We calculate the net spin moment per atom and degree of spin polarisation near the Fermi level of 9 crystals that contain lead with PBEsol, running SIESTA 5.4.2, and collect the results in this table. We take the crystal structures from relaxations carried out with PBE. We derive the mean atomic mass from the chemical formula, not from the calculations.

| crystal | net moment per atom (μB) | mean atomic mass (u) | degree of spin polarisation (%) |
|---|---|---|---|
| TiCrPb2O6 (P4/mmm) | 0.200 | 61 | 100 |
| Mn2CdFe4Pb (R-3m) | 1.907 | 82 | 45 |
| SrMnPb2 (I4/mmm) | 0.954 | 139 | 13 |
| BaMnPbBi (Imm2) | 0.013 | 152 | 1 |
| ZnCo4Pb (P-6m2) | 0.879 | 85 | 68 |
| NbRuPb2O6 (P4/mmm) | 0.106 | 70 | 38 |
| BaV2PbSe6 (P-6m2) | 0.173 | 92 | 72 |
| LaMnPb2 (I4/mmm) | 1.004 | 152 | 18 |
| CaMnPb2 (I4/mmm) | 0.952 | 127 | 28 |

At 100 %, the degree of spin polarisation near the Fermi level of TiCrPb2O6 is the highest in the table. BaMnPbBi sits at the other end with 1 %. Crystals with a higher mean atomic mass mostly have a lower degree of spin polarisation near the Fermi level. BaV2PbSe6 breaks the pattern relative to NbRuPb2O6. Its mean atomic mass is higher (92 u against 70 u), while its degree of spin polarisation near the Fermi level is higher (72 % against 38 %). Calculations of this kind cannot tell whether every crystal here can be made. Some of them exist only on paper.